### Calculated volume per atom and maximum zone-centre phonon frequency without LO shift of crystals of the CsCl type

For 10 crystals of the CsCl type, the volume per atom and maximum zone-centre phonon frequency without LO shift were calculated with PET-MAD-S 1.6 using UPET, and the results are collected below.

```
crystal  volume per atom (Å³)  max. phonon at Γ, no LO shift (cm⁻¹)
ZnAg                   15.566                                   153
AlIr                   13.470                                   281
NbRu                   15.890                                   177
LaAg                   27.347                                    91
YCd                    26.107                                   131
YIn                    26.482                                   125
AlRh                   13.241                                   284
GaNi                   11.926                                   213
CsCl                   35.455                                    95
InPd                   17.555                                   133
```

Values of volume per atom range from 11.926 Å³ for GaNi to 35.455 Å³ for CsCl. The volume per atom is usually smaller where the maximum zone-centre phonon frequency without LO shift is higher. The trend does not hold for AlIr and GaNi, among others: AlIr has the higher maximum zone-centre phonon frequency without LO shift of the two (281 cm⁻¹ against 213 cm⁻¹) but a larger volume per atom (13.470 Å³ against 11.926 Å³).